## Films that contain gallium and their calculated ionisation energy, electron affinity and mean nearest-neighbour distance

Here we collect 10 films that contain gallium together with their ionisation energy, electron affinity and mean nearest-neighbour distance. Every value was calculated with r2SCAN, using GPAW 26.7.0.

<table>
<tr><th>crystal</th><th>crystal structure</th><th>film</th><th>ionisation energy (eV)</th><th>electron affinity (eV)</th><th>mean nearest-neighbour distance (Å)</th></tr>
<tr><td>GaIn2Sb2As(11-20)</td><td>P3m1</td><td>4.4 Å</td><td>5.136</td><td>3.7</td><td>2.607</td></tr>
<tr><td>Ga2InSbAs2(100)</td><td>Imm2</td><td>6.3 Å</td><td>5.005</td><td>4.5</td><td>2.515</td></tr>
<tr><td>GaAs(110)</td><td>zinc blende</td><td>18.4 Å</td><td>5.172</td><td>4.0</td><td>2.447</td></tr>
<tr><td>AlGa4As5(010)</td><td>Cm</td><td>6.0 Å</td><td>5.372</td><td>4.8</td><td>2.444</td></tr>
<tr><td>Ga3AlAs4(11-20)</td><td>P3m1</td><td>10.0 Å</td><td>5.470</td><td>3.8</td><td>2.435</td></tr>
<tr><td>Ga2GeS(110)</td><td>I-42d</td><td>15.8 Å</td><td>5.170</td><td>3.9</td><td>2.410</td></tr>
<tr><td>LiGaSe2(110)</td><td>I-42d</td><td>6.2 Å</td><td>6.151</td><td>3.3</td><td>2.382</td></tr>
<tr><td>GaP(110)</td><td>zinc blende</td><td>11.7 Å</td><td>5.603</td><td>4.1</td><td>2.351</td></tr>
<tr><td>Ga2BAs3(11-20)</td><td>P3m1</td><td>5.8 Å</td><td>5.239</td><td>5.0</td><td>2.249</td></tr>
<tr><td>GaB2As3(100)</td><td>Imm2</td><td>3.6 Å</td><td>5.515</td><td>3.8</td><td>2.063</td></tr>
</table>

Of all the crystals in the table, GaIn2Sb2As(11-20) has the largest mean nearest-neighbour distance, 2.607 Å, and GaB2As3(100) the smallest, 2.063 Å. The ionisation energy and the mean nearest-neighbour distance tend to move in opposite directions: crystals with a higher ionisation energy usually have a smaller mean nearest-neighbour distance. AlGa4As5(010) and Ga2GeS(110) go against the tendency. Although the ionisation energy of AlGa4As5(010) is higher (5.372 eV versus 5.170 eV), its mean nearest-neighbour distance is larger than that of Ga2GeS(110) (2.444 Å versus 2.410 Å).